### Calculated mean nearest-neighbour distance, density of states near the Fermi level and maximum atomic spin moment for films with (001) faces

For 8 films with (001) faces the table gives mean nearest-neighbour distance, density of states near the Fermi level and maximum atomic spin moment. The numbers were calculated with PBE, run in Quantum ESPRESSO 7.5.

\begin{tabular}{lrrrrr}
\hline
crystal & crystal structure & film & mean nearest-neighbour distance (Å) & DOS within 0.2 eV of the Fermi level (states/eV per atom) & max. spin moment of an atom (μB) \\
\hline
Ni3Pd2(001) & Immm & 13.5 Å & 2.50 & 1.73 & 0.8 \\
Co(001) & fcc & 12.3 Å & 2.46 & 1.18 & 1.9 \\
Fe(001) & bcc & 15.6 Å & 2.45 & 1.07 & 3.0 \\
MnSi(001) & P2\_13 & 9.1 Å & 2.33 & 0.55 & 2.7 \\
Ba2RuO4(001) & I4/mmm & 6.8 Å & 2.25 & 0.49 & 1.0 \\
Cr3S4(001) & C2/m & 5.4 Å & 2.19 & 0.73 & 2.2 \\
MnO2(001) & rutile & 7.2 Å & 1.84 & 0.52 & 2.5 \\
VO2(001) & rutile & 7.1 Å & 1.83 & 0.45 & 0.7 \\
\hline
\end{tabular}

Sort by density of states near the Fermi level and the mean nearest-neighbour distance mostly climbs along, though a few crystals step out of line. Cr3S4(001) breaks this: its density of states near the Fermi level is higher than that of MnSi(001), 0.73 states/eV per atom against 0.55 states/eV per atom, yet its mean nearest-neighbour distance is smaller, 2.19 Å against 2.33 Å.

Ni3Pd2(001) has the highest density of states near the Fermi level in the table, 1.73 states/eV per atom, while VO2(001) has the lowest, 0.45 states/eV per atom. Averaged over the 3 crystals that contain oxygen, the density of states near the Fermi level is 0.49 states/eV per atom, against 1.05 states/eV per atom for the rest.